**Calculated density, volume per atom and maximum zone-centre phonon frequency without LO shift of crystals of space group P4/mmm**

What follows is a table of 7 crystals of space group P4/mmm with their density, volume per atom and maximum zone-centre phonon frequency without LO shift, each value calculated with PBE in CP2K.

| crystal | density (g/cm³) | volume per atom (Å³) | max. phonon at Γ, no LO shift (cm⁻¹) |
|---|---|---|---|
| Pb2TeS | 7.5 | 31.61 | 83.75 |
| TiNi | 6.5 | 13.66 | 209.18 |
| TaNbC2 | 11.0 | 11.23 | 594.52 |
| TaCo2Ru | 12.8 | 12.99 | 233.83 |
| Al7Sn | 3.5 | 18.10 | 294.19 |
| NiRu | 10.6 | 12.46 | 236.13 |
| Ca2TaBiO6 | 6.1 | 15.33 | 770.70 |

The density and the volume per atom broadly run against each other here, so that a higher density usually comes with a smaller volume per atom. Not every pair fits, though. Pb2TeS has a density of 7.5 g/cm³ and Ca2TaBiO6 one of 6.1 g/cm³, so Pb2TeS is the one with the higher density, and still its volume per atom of 31.61 Å³ is larger than the 15.33 Å³ of Ca2TaBiO6. Pb2TeS has the larger volume per atom, yet it is denser than Ca2TaBiO6. This follows from its heavier atoms, 143.5 u on average against 56.6 u, since density is simply mean atomic mass over volume per atom. Of all the crystals in the table, Pb2TeS has the largest volume per atom, at 31.61 Å³, while TaNbC2 has the smallest, at 11.23 Å³.